Table below has 12 crystals of four elements. Columns: formation energy, mean nearest-neighbour distance and density. All values calculated with PBE in the unnamed code. Measured volumes are usually slightly smaller than those from PBE. The PBE densities are therefore slightly too low. Not all of these crystals may be possible to make. Calculations of this kind cannot tell. Some are only known on paper.

```
crystal	structure	formation energy (eV/atom)	mean nearest-neighbour distance (Å)	density (g/cm³)
TaNb2Co8Ni	Pmm2	-0.2051	2.56	10.247
ScTaFeCo	P4mm	-0.2533	2.64	9.486
Ba2LaTaO6	P4/mmm	-2.8350	2.29	6.739
SrFe2SnO6	P4/mmm	-1.5153	2.08	6.058
NaCa2Ta3O10	P4/mmm	-2.8177	2.07	5.771
Sc2Ge3Te3Se3	C2/m	-0.6441	2.79	5.334
Sc2Al3GaN6	C2/m	-1.1601	2.09	4.630
AlGa3Sb2P2	Cm	-0.2404	2.47	4.471
Cs3Rb2Ca2As3	Imm2	-0.5317	3.47	3.695
Na4Zn4AsP3	P-43m	-0.2698	2.67	3.649
Be2Al3GaO8	Pm	-2.6684	1.72	3.245
Zr2As3PS12	Pm	-0.5170	2.19	2.695
```

No clear link between density and mean nearest-neighbour distance in this table. Of these crystals, 4 contain tantalum. Their densities average 8.061 g/cm³, against 4.222 g/cm³ for the others. For density, TaNb2Co8Ni is at the top with 10.247 g/cm³ and Zr2As3PS12 at the bottom with 2.695 g/cm³. Cs3Rb2Ca2As3 and Na4Zn4AsP3 have nearly the same density (3.695 g/cm³ and 3.649 g/cm³). Their mean nearest-neighbour distances differ clearly: 3.47 Å and 2.67 Å.